Included here are 14 films with (11-20) faces, each with its mean nearest-neighbour distance and surface energy. The calculations were carried out in UPET 0.3.1 at the PET-OMat-S level.

<table>
<tr><th>crystal</th><th>crystal structure</th><th>film</th><th>mean nearest-neighbour distance (Å)</th><th>surface energy (J/m²)</th></tr>
<tr><td>CaMn2P2(11-20)</td><td>P-3m1</td><td>7.5 Å</td><td>2.396</td><td>1.14</td></tr>
<tr><td>Al3As2P(11-20)</td><td>P3m1</td><td>9.9 Å</td><td>2.406</td><td>0.75</td></tr>
<tr><td>TaB2(11-20)</td><td>P6/mmm</td><td>4.6 Å</td><td>1.971</td><td>2.71</td></tr>
<tr><td>SiSnC2(11-20)</td><td>R3m</td><td>8.4 Å</td><td>1.922</td><td>1.78</td></tr>
<tr><td>NaBiS2(11-20)</td><td>R-3m</td><td>6.1 Å</td><td>2.794</td><td>0.62</td></tr>
<tr><td>CoNiSi3Ge(11-20)</td><td>R3m</td><td>7.7 Å</td><td>2.328</td><td>1.28</td></tr>
<tr><td>In2BSb2P(11-20)</td><td>P3m1</td><td>6.3 Å</td><td>2.357</td><td>0.26</td></tr>
<tr><td>AlGaSbP(11-20)</td><td>P3m1</td><td>6.1 Å</td><td>2.436</td><td>0.45</td></tr>
<tr><td>ZnSiN2(11-20)</td><td>R3m</td><td>4.6 Å</td><td>1.755</td><td>1.33</td></tr>
<tr><td>MgZnO2(11-20)</td><td>R3m</td><td>4.9 Å</td><td>1.905</td><td>1.14</td></tr>
<tr><td>GaInN2(11-20)</td><td>P3m1</td><td>8.4 Å</td><td>1.978</td><td>1.22</td></tr>
<tr><td>Al6CoCu2Ag(11-20)</td><td>P3m1</td><td>6.2 Å</td><td>2.456</td><td>1.16</td></tr>
<tr><td>AlGa2In2As5(11-20)</td><td>R3m</td><td>8.2 Å</td><td>2.509</td><td>0.49</td></tr>
<tr><td>ZnSe(11-20)</td><td>wurtzite</td><td>10.1 Å</td><td>2.439</td><td>0.26</td></tr>
</table>

On the whole, mean nearest-neighbour distance and surface energy move in opposite directions: where the mean nearest-neighbour distance is larger, the surface energy tends to be lower. The trend does not hold for Al6CoCu2Ag(11-20) and In2BSb2P(11-20). Although Al6CoCu2Ag(11-20) has the larger mean nearest-neighbour distance of the two (2.456 Å versus 2.357 Å), its surface energy of 1.16 J/m² is higher than that of In2BSb2P(11-20) (0.26 J/m²). A further case is CoNiSi3Ge(11-20), whose mean nearest-neighbour distance (2.328 Å) is larger than that of MgZnO2(11-20) (1.905 Å) but whose surface energy (1.28 J/m²) is higher than that of MgZnO2(11-20) (1.14 J/m²). For CoNiSi3Ge(11-20) and In2BSb2P(11-20), the mean nearest-neighbour distance is much the same, 2.328 Å as against 2.357 Å. The surface energy is not: 1.28 J/m² for CoNiSi3Ge(11-20) and 0.26 J/m² for In2BSb2P(11-20).